**Table of outward shift of the neighbours, maximum shift of a host atom and defect formation energy for tellurium vacancies**

The outward shift of the neighbours, maximum shift of a host atom and defect formation energy of 7 tellurium vacancies follow. They were calculated with UPET, using PET-OMat-S.

```
crystal      crystal structure                                                       defect  mean outward shift of neighbours (Å)  max. shift of a host atom (Å)  defect formation energy (eV)
Ag3BiTe4                  C2/m         Te vacancy (next to 4 Ag and 2 Bi), cell of 23 atoms                                 0.057                            0.2                         0.800
Bi4Te5Se                     –            Te vacancy (site 1 of 3), sheet, cell of 19 atoms                                −0.091                            0.5                         1.537
Sb6Te8Se                    Cm                   Te vacancy (site 2 of 8), cell of 29 atoms                                −0.129                            0.8                         1.553
SnTe                 rock salt                                 Te vacancy, cell of 31 atoms                                −0.232                            0.7                         1.780
Bi3SbTe3Se3                  –  Te vacancy (next to 4 Bi and 2 Sb), sheet, cell of 19 atoms                                −0.125                            0.3                         1.806
MoTeS                        –                          Te vacancy, sheet, cell of 35 atoms                                 0.049                            0.1                         1.905
ReTeS                    F-43m                                 Te vacancy, cell of 23 atoms                                 0.072                            0.1                         2.633
```

The outward shift of the neighbours ranges from −0.232 Å for the Te vacancy in SnTe to 0.072 Å for the Te vacancy in ReTeS. In most cases a larger outward shift of the neighbours goes with a smaller maximum shift of a host atom. This is a tendency, not a law.

An exception: the Te vacancy in Ag3BiTe4 has a larger outward shift of the neighbours than the Te vacancy in MoTeS (0.057 Å against 0.049 Å). Its maximum shift of a host atom is larger all the same (0.2 Å against 0.1 Å). The mean outward shift of the neighbours is −0.115 Å for the 3 crystals that contain selenium, and −0.014 Å for the rest.